Point defects in crystals that contain oxygen: maximum gap near the Fermi level and maximum atomic spin moment

We calculate the maximum gap near the Fermi level and maximum atomic spin moment of 8 point defects in crystals that contain oxygen. We use PBEsol+U and run the calculations in SIESTA. The table below shows the results. The geometries are those relaxed with PBE, not with the method used for the values.

| crystal | crystal structure | defect | max. gap near the Fermi level (eV) | max. spin moment of an atom (μB) |
|---|---|---|---|---|
| NbFeO4 | I-4m2 | Zn-doped, cell of 48 atoms | 0.85 | 4.07 |
| MnNiO3 | R-3 | 12.5% Mg | 0.99 | 3.18 |
| VCrO4 | Cmcm | 25% Mo | 1.18 | 3.03 |
| TiZn2O4 | P4_122 | Ti vacancy, cell of 27 atoms | 2.26 | 0.69 |
| NaSr2LaTi4O12 | P-42m | Ti vacancy, cell of 39 atoms | 2.33 | 0.42 |
| MgSiO3 | C2/m | Ag-doped, cell of 30 atoms | 2.36 | 0.38 |
| NiO | R-3m | Ni vacancy, cell of 27 atoms | 2.54 | 1.66 |
| ZrHf2TiO8 | I-42m | Hf vacancy, cell of 23 atoms | 2.73 | 0.60 |

The Hf vacancy in ZrHf2TiO8 has the largest maximum gap near the Fermi level in the table, at 2.73 eV. Zn-doped NbFeO4 has the smallest, at 0.85 eV. As a rule, a larger maximum atomic spin moment comes with a smaller maximum gap near the Fermi level. The rule is a tendency, not a law. The Ti vacancy in NaSr2LaTi4O12 has a maximum atomic spin moment of 0.42 μB and a maximum gap near the Fermi level of 2.33 eV. The Ni vacancy in NiO has a larger maximum atomic spin moment, 1.66 μB. Its maximum gap near the Fermi level, 2.54 eV, is nonetheless larger. This pair goes against the trend. Group the crystals. Those that contain titanium (3 of them) average 2.44 eV in maximum gap near the Fermi level. The remaining ones average 1.58 eV.